### Calculated maximum atomic spin moments of crystals of the WC type

This table reports calculated maximum atomic spin moments for 7 crystals of the WC type. The calculations were made with PBE in GPAW. Before these calculations, I relaxed the crystal structures with PBEsol. I obtained the mean atomic mass from the formula, not from the calculations.

| crystal | mean atomic mass (u) | max. spin moment of an atom (μB) |
|---|---|---|
| TiN | 31 | 0.317 |
| FeNi | 57 | 2.361 |
| CoRh | 81 | 1.859 |
| FePd | 81 | 2.816 |
| HfV | 115 | 0.959 |
| FePt | 125 | 2.813 |
| CoIr | 126 | 1.560 |

At 2.816 μB, the maximum atomic spin moment of FePd is the largest in the set. The smallest maximum atomic spin moment belongs to TiN, with 0.317 μB. Sorting the crystals by maximum atomic spin moment does not bring their mean atomic masses into any recognizable pattern.